### Summary of computed band gap and effective hole mass for crystals of three elements

Calculations with r2SCAN, carried out in GPAW, gave the band gap and effective hole mass of 8 crystals of three elements shown in the table. Prior to these calculations, the structures were relaxed with PBEsol. The mean atomic mass column was determined from the composition alone and did not depend on the calculations.

| crystal | band gap (eV) | hole mass (mₑ) | mean atomic mass (u) |
|---|---|---|---|
| InHF2 (P4/mmm) | 1.739 | 0.60 | 38.5 |
| GaAlP2 (P-4m2) | 1.901 | 0.30 | 39.7 |
| SrClF (P4/nmm) | 6.488 | 1.56 | 47.4 |
| ZrSnC2 (P-4m2) | 0.721 | 0.54 | 58.5 |
| KGaSe2 (I-42d) | 2.340 | 0.59 | 66.7 |
| K4HI3 (P4/mmm) | 3.869 | 9.00 | 67.3 |
| TaGaC2 (P6_3mc) | 0.705 | 2.56 | 68.7 |
| Cd4SeS3 (Pm) | 1.415 | 0.37 | 78.1 |

Of the crystals in the table, K4HI3 had the largest effective hole mass (9.00 mₑ) and GaAlP2 the smallest effective hole mass (0.30 mₑ). The effective hole mass and the band gap did not show any consistent trend with respect to each other in this set.